### Values of mean nearest-neighbour distances in crystals that contain niobium

Here are 13 crystals that contain niobium with their mean nearest-neighbour distances. The values were calculated with PBE+D3(BJ), using the unnamed code. I should add that the mean atomic mass was not calculated in the runs. You get it from the formula alone.

```
crystal	mean atomic mass (u)	mean nearest-neighbour distance (Å)
TiNbW2Se4S4 (P-6m2)	79	2.49
NbWS4 (P-6m2)	67	2.44
NbTeS (R3m)	84	2.58
NbSnSe4 (P2/m)	88	2.62
TaNbSe3S (P3m1)	90	2.55
Nb2Se3SBr4 (Cm)	77	2.49
NbW3Se2S6 (P3m1)	83	2.44
NbIr2BiS8 (Pmn2_1)	79	2.42
Nb2W2Se7S (P3m1)	95	2.54
TaNbWSe5S (Cm)	98	2.52
Nb4Te3S5 (Cm)	76	2.54
NbGaTe4 (P2/m)	112	2.79
NbW2MoTe8 (Pm)	131	2.75
```

- Of the crystals in the table, NbGaTe4 has the largest mean nearest-neighbour distance (2.79 Å) and NbIr2BiS8 the smallest mean nearest-neighbour distance (2.42 Å).
- The mean nearest-neighbour distance and the mean atomic mass mostly move together in this table, with a larger mean nearest-neighbour distance usually meaning a higher mean atomic mass.
- An example that does not fit is NbTeS, whose mean nearest-neighbour distance of 2.58 Å is larger than the 2.52 Å of TaNbWSe5S, while its mean atomic mass, at 84 u, is lower than the 98 u of TaNbWSe5S.